The following table holds calculated values of the mean nearest-neighbour distance, minimum direct gap, electron affinity and energy above the bulk for 7 sheets that contain antimony. The calculations were done with r2SCAN+D3(BJ) in VASP.

```
crystal,form,mean nearest-neighbour distance (Å),minimum direct gap (eV),electron affinity (eV),energy above the bulk (J/m²)
SbBr3,2 layers,2.605,3.1,3.857,0.16
SbI3,2 layers,3.012,2.4,3.875,0.19
BiSb3Se6,2 layers,2.792,0.6,4.900,0.32
BiSb3Te3Se3,single layer,2.884,1.1,4.523,0.33
BiSbTeSe2,3 layers,2.899,0.9,4.683,0.33
SbPO4,2 layers,1.609,4.8,2.055,0.57
Ge3Sb2O9,single layer,1.774,4.7,1.954,0.68
```

Of all crystals listed, BiSb3Se6 has the largest electron affinity, at 4.900 eV, and Ge3Sb2O9 the smallest, at 1.954 eV. A tendency can be seen for the electron affinity to be smaller where the minimum direct gap is larger. An exception is seen with SbPO4 and Ge3Sb2O9: SbPO4 has the larger minimum direct gap (4.8 eV against 4.7 eV), yet its electron affinity (2.055 eV) is larger than that of Ge3Sb2O9 (1.954 eV). For the 3 crystals that contain selenium, the mean electron affinity is 4.702 eV. For the remaining ones, it is 2.935 eV.